### Calculated maximum zone-centre phonon frequency without LO shift, density and shear modulus of crystals of space group Imm2

The 16 crystals of space group Imm2 in the table are listed with their maximum zone-centre phonon frequency without LO shift, density and shear modulus. These were obtained from calculations with PET-OMAD-S in UPET.

```
crystal,"max. phonon at Γ, no LO shift (cm⁻¹)",density (g/cm³),shear modulus (GPa)
Cd2HgS3,287.5,5.794,16
Ge4Sn2Pb3C,399.1,7.052,21
AlIn2Sb3,297.7,5.282,23
Al2InSb3,304.3,4.801,24
Al2Ga3SbAs4,367.3,4.752,35
Ga5SbAs4,255.0,5.376,36
AlInBAs3,555.8,4.951,36
Al3AsP2,428.4,2.841,40
Si9Pb,490.5,3.550,41
AlGa2AsP2,418.5,3.992,41
Si7Ge3,485.7,3.323,47
Al2BAs2P,610.8,3.655,51
Ti2NbMoN2,673.7,6.967,95
HfTaMoC3,673.0,12.301,131
W4Si3Ge5,353.9,11.421,149
GaB2N3,945.6,4.985,224
```

The highest maximum zone-centre phonon frequency without LO shift belongs to GaB2N3 (945.6 cm⁻¹), the lowest maximum zone-centre phonon frequency without LO shift to Ga5SbAs4 (255.0 cm⁻¹). The maximum zone-centre phonon frequency without LO shift and the shear modulus tend to rise together. AlInBAs3 and W4Si3Ge5 run against this tendency. AlInBAs3 has the higher maximum zone-centre phonon frequency without LO shift, 555.8 cm⁻¹ against 353.9 cm⁻¹, but its shear modulus, 36 GPa, is lower than the 149 GPa of W4Si3Ge5. The same deviation also occurs for Ge4Sn2Pb3C and Ga5SbAs4. With 399.1 cm⁻¹, Ge4Sn2Pb3C has the higher maximum zone-centre phonon frequency without LO shift of the two (Ga5SbAs4: 255.0 cm⁻¹), yet its shear modulus of 21 GPa is lower than the 36 GPa of Ga5SbAs4.